Calculated mean nearest-neighbour distances of crystals that contain cobalt

Table 1 lists the mean nearest-neighbour distances of 7 crystals that contain cobalt, calculated at the CHGNet 0.3.0 level with the chgnet package. The column of mean atomic masses follows from the composition alone and required no calculation.

| crystal | structure | mean atomic mass (u) | mean nearest-neighbour distance (Å) |
|---|---|---|---|
| Ca3TiCoO6 | R-3c | 29.37 | 2.092 |
| AlCo | R-3m | 42.96 | 2.463 |
| FeCo3 | Pmm2 | 58.16 | 2.477 |
| Fe2CoCu | P2/m | 58.54 | 2.511 |
| CoNi | P4/mmm | 58.81 | 2.449 |
| ZrCo2 | cubic Laves | 69.70 | 2.582 |
| BaCoSbF | P4/nmm | 84.26 | 2.623 |

Of all entries, BaCoSbF has the largest mean nearest-neighbour distance (2.623 Å) and Ca3TiCoO6 the smallest (2.092 Å). With few exceptions, the mean nearest-neighbour distance is larger where the mean atomic mass is higher. One departure from this trend involves CoNi and FeCo3: although the mean atomic mass of CoNi is higher (58.81 u versus 58.16 u), its mean nearest-neighbour distance, 2.449 Å, is smaller than that of FeCo3, 2.477 Å.